This table holds calculated distance to the site's neighbours, change in volume per atom and maximum gap near the Fermi level for 10 point defects in crystals that contain potassium. The method is PBE, and the program is VASP.

```
crystal   crystal structure                      defect  mean distance to neighbours (Å)  change in volume (%)  max. gap near the Fermi level (eV)
Rb2KGaF6              Fm-3m  Cs-doped, cell of 40 atoms                            2.674                   4.6                                 5.7
K3Au3Sb2               R-3m  Mg-doped, cell of 32 atoms                            2.799                   0.1                                 0.9
CsKF2                P4/mmm  Ba-doped, cell of 32 atoms                            2.649                   1.5                                 4.8
K2NbSbO6              Fm-3m  Sn-doped, cell of 40 atoms                            2.069                   1.2                                 1.3
KLuS2                  R-3m                    14.3% Sr                            3.069                  −2.2                                 2.2
K5Br2Cl3               C2/m                     11.1% S                            3.284                   0.6                                 3.2
KLiTa2O6                 R3   W-doped, cell of 40 atoms                            1.967                  −1.0                                 2.0
K2CaC2O6               R-3m  Ba-doped, cell of 44 atoms                            2.947                   1.3                                 4.3
K2AgBi                 Cmcm                    12.5% Ge                            2.579                  −1.1                                 0.2
RbKCl2               P4/mmm                    12.5% Sr                            3.202                   2.4                                 4.4
```

A larger maximum gap near the Fermi level tends to go with a larger change in volume per atom. KLuS2 with 14.3% Sr and Mg-doped K3Au3Sb2 break the pattern. The maximum gap near the Fermi level of KLuS2 with 14.3% Sr is larger (2.2 eV against 0.9 eV), but its change in volume per atom is smaller (−2.2 % against 0.1 %). The change in volume per atom is largest for Cs-doped Rb2KGaF6, at 4.6 %, and smallest for KLuS2 with 14.3% Sr, at −2.2 %.